# Table of distance to the site's neighbours and change in volume per atom for point defects in crystals that contain tin

Calculations with PET-MAD-S 1.6 in UPET gave the distance to the site's neighbours and change in volume per atom of 17 point defects in crystals that contain tin, which are listed in the table.

\begin{tabular}{lrrrr}
\hline
crystal & crystal structure & defect & mean distance to neighbours (Å) & change in volume (\%) \\
\hline
Si5SnC6 & P3m1 & 20\% Ga & 2.0186 & 3.3 \\
Si4Ge7Sn & P3m1 & 6.25\% P & 2.5019 & -0.2 \\
SiSn2C & P-4m2 & Bi-doped, cell of 32 atoms & 2.5242 & 1.1 \\
Ge7Sn & Cm & As-doped, cell of 32 atoms & 2.5476 & 0.7 \\
Ge3Sn & R3m & 25\% In & 2.5783 & -0.5 \\
ZrTiPd2Sn2 & P-4m2 & 12.5\% Cu & 2.6800 & -0.8 \\
Si3Ge5Sn2 & R3m & Bi-doped, cell of 30 atoms & 2.7535 & 3.2 \\
SnPb6S7 & R-3m & 4.76\% P & 2.8682 & -0.1 \\
CuAuSn2 & P-3m1 & 11.1\% Hg & 2.8722 & 0.9 \\
CuAg2Sn & Pm & 12.5\% Au & 2.9250 & 1.3 \\
SnSe & rock salt & 25\% Sb & 3.0298 & 1.5 \\
Nb3Sn & Pm-3n & 8.33\% Zr & 3.1227 & 1.4 \\
SnPb3Te3Se & P4/mmm & Bi-doped, cell of 32 atoms & 3.1666 & -0.1 \\
Au5Sn & R32 & Pb-doped, cell of 24 atoms & 3.1763 & 4.0 \\
SnPb4Se5 & R-3m & 20\% Bi & 3.2041 & 3.1 \\
Sn2Pb3S5 & C2/m & I-doped, cell of 30 atoms & 3.2678 & 3.7 \\
Cs2SnCl6 & Fm-3m & 12.5\% Ba & 3.5033 & -2.8 \\
\hline
\end{tabular}

In this set, the change in volume per atom did not follow the distance to the site's neighbours in any clear way.